Density of states near the Fermi level and substitution energy computed for point defects in crystals that contain sulfur

Calculations with PBEsol in GPAW gave the density of states near the Fermi level and substitution energy of the 6 point defects in crystals that contain sulfur listed here.

| crystal | crystal structure | defect | DOS within 0.4 eV of the Fermi level (states/eV per atom) | substitution energy (eV) |
|---|---|---|---|---|
| TaS2 | – | Cl-doped, sheet, cell of 36 atoms | 0.4 | -0.501 |
| NiS2 | Pa-3 | Cl-doped, cell of 24 atoms | 0.7 | 0.484 |
| Rh3Pb2S2 | R-3m | Cl-doped, cell of 28 atoms | 0.5 | 0.504 |
| TaInS2 | P-6m2 | Br-doped, cell of 36 atoms | 0.3 | 0.642 |
| Hg2TeS | R3m | As-doped, cell of 28 atoms | 0.2 | 0.745 |
| HfSnTe2S2 | Imma | Sb-doped, cell of 24 atoms | 0.3 | 1.112 |

The table showed a tendency for crystals of higher density of states near the Fermi level to have a lower substitution energy. An exception was Cl-doped NiS2: its density of states near the Fermi level of 0.7 states/eV per atom was higher than the 0.4 states/eV per atom of Cl-doped TaS2, yet its substitution energy, 0.484 eV, was higher than that of Cl-doped TaS2, -0.501 eV. The highest substitution energy was calculated for Sb-doped HfSnTe2S2, at 1.112 eV, and the lowest substitution energy for Cl-doped TaS2, at -0.501 eV. The defects were taken as neutral, and their energies were given for atoms exchanged with the pure elements.